Calculated mean nearest-neighbour distance, maximum zone-centre phonon frequency without LO shift and minimum optical phonon frequency of crystals of space group P4mm

Calculations with r2SCAN in VASP 6.6.1 have now been completed for 10 crystals of space group P4mm, and the table presents the resulting mean nearest-neighbour distance, maximum zone-centre phonon frequency without LO shift and minimum optical phonon frequency.

| crystal | mean nearest-neighbour distance (Å) | max. phonon at Γ, no LO shift (cm⁻¹) | min. optical phonon at Γ (cm⁻¹) |
|---|---|---|---|
| SrHfSb2Se2 | 2.872 | 180.3 | −44.02 |
| Y2ScInN4 | 2.287 | 619.8 | 96.15 |
| Pb2TeSe | 3.030 | 106.0 | −41.39 |
| TiAlIrRu | 2.613 | 424.8 | 145.71 |
| Ba2TiPbO6 | 2.155 | 719.3 | 79.25 |
| PbTiO3 | 1.993 | 710.5 | 96.58 |
| YSc2InN4 | 2.244 | 622.1 | 113.16 |
| SrHfSb2Te2 | 3.071 | 144.3 | 47.00 |
| SrTi2SnO6 | 2.009 | 830.9 | −113.53 |
| Y2ScAlN4 | 2.122 | 816.7 | −282.62 |

The minimum optical phonon frequency ranges from −282.62 cm⁻¹ for Y2ScAlN4 to 145.71 cm⁻¹ for TiAlIrRu. A comparison of minimum optical phonon frequency and maximum zone-centre phonon frequency without LO shift across the table reveals no clear trend. As is customary, imaginary phonon frequencies are reported in the table as negative numbers. Their occurrence indicates that this form of the structure is not stable.